Calculated bulk modulus, maximum zone-centre phonon frequency without LO shift and shear modulus for crystals that contain aluminium

Calculations with SevenNet-0 in SevenNet 0.13.0 supplied the bulk modulus, maximum zone-centre phonon frequency without LO shift and shear modulus for the 10 crystals that contain aluminium listed here. The mean atomic mass in the table is not a result of the calculations. It follows directly from the chemical formula.

| crystal | structure | bulk modulus (GPa) | max. phonon at Γ, no LO shift (cm⁻¹) | mean atomic mass (u) | shear modulus (GPa) |
|---|---|---|---|---|---|
| Al2Ga3Sb4As | Cm | 46.5 | 294.46 | 83 | 18.15 |
| MnAlFeSb | P2_1 | 101.1 | 364.30 | 65 | 37.10 |
| AlRu | CsCl type | 177.0 | 195.66 | 64 | 57.55 |
| Hf3NbAl12 | Im-3m | 109.1 | 292.46 | 60 | 21.51 |
| Ti2Al5CoCuIr | Pm | 143.7 | 368.01 | 55 | 28.63 |
| Al5Co3Ru2 | P-6m2 | 112.1 | 385.51 | 51 | 42.33 |
| Al2In3BP6 | Cm | 72.6 | 559.68 | 50 | 26.53 |
| Al4AsP3 | Cm | 86.0 | 398.52 | 34 | 34.28 |
| MgAl4CuO8 | F-43m | 179.0 | 717.59 | 23 | 72.36 |
| AlN | wurtzite | 193.9 | 671.52 | 20 | 101.55 |

The highest shear modulus in the table belongs to AlN (101.55 GPa), the lowest to Al2Ga3Sb4As (18.15 GPa). Crystals with a higher shear modulus tend, on the whole, to have a higher bulk modulus as well. One departure from the rule concerns MnAlFeSb and Ti2Al5CoCuIr. Although MnAlFeSb has the higher shear modulus (37.10 GPa, compared with 28.63 GPa), its bulk modulus of 101.1 GPa is lower than the 143.7 GPa of Ti2Al5CoCuIr.